# Formation energy, mean nearest-neighbour distance and density of crystals that contain scandium: calculated values

Using SevenNet with SevenNet-0, I calculated the formation energy, mean nearest-neighbour distance and density of 14 crystals that contain scandium, and these are the values.

| crystal | formation energy (eV/atom) | mean nearest-neighbour distance (Å) | density (g/cm³) |
|---|---|---|---|
| Sc2SiGeO7 (Cm) | -2.8922 | 1.764 | 3.7 |
| ScGaHgO4 (R3m) | -1.9678 | 2.039 | 6.9 |
| LaSc2AlO6 (P-3m1) | -3.1120 | 2.110 | 4.4 |
| LuScO3 (P2/m) | -3.5485 | 2.129 | 7.4 |
| CuScO2 (P-6m2) | -2.0066 | 2.132 | 4.6 |
| Sc3AlN4 (Pm-3m) | -1.7006 | 2.211 | 4.2 |
| ScRu3C (Pm-3m) | -0.3168 | 2.212 | 8.8 |
| Sc2GaIn2N5 (Imm2) | -0.6784 | 2.241 | 6.4 |
| Sc2InN3 (C2/c) | -1.2370 | 2.264 | 5.7 |
| Sc3C2Cl (P-3m1) | -1.1207 | 2.340 | 3.7 |
| ScBSb2 (Amm2) | -0.0479 | 2.385 | 5.8 |
| Sc3C2I (P-3m1) | -0.8493 | 2.428 | 4.7 |
| Na2ScTe2F (Cmmm) | -1.5518 | 2.630 | 3.9 |
| GdScTe2 (R-3m) | -1.3171 | 2.977 | 6.8 |

Crystals with a larger mean nearest-neighbour distance mostly have a higher formation energy as well. This does not hold for Na2ScTe2F and ScRu3C. With 2.630 Å against 2.212 Å, Na2ScTe2F has the larger mean nearest-neighbour distance, yet its formation energy is lower: -1.5518 eV/atom against -0.3168 eV/atom.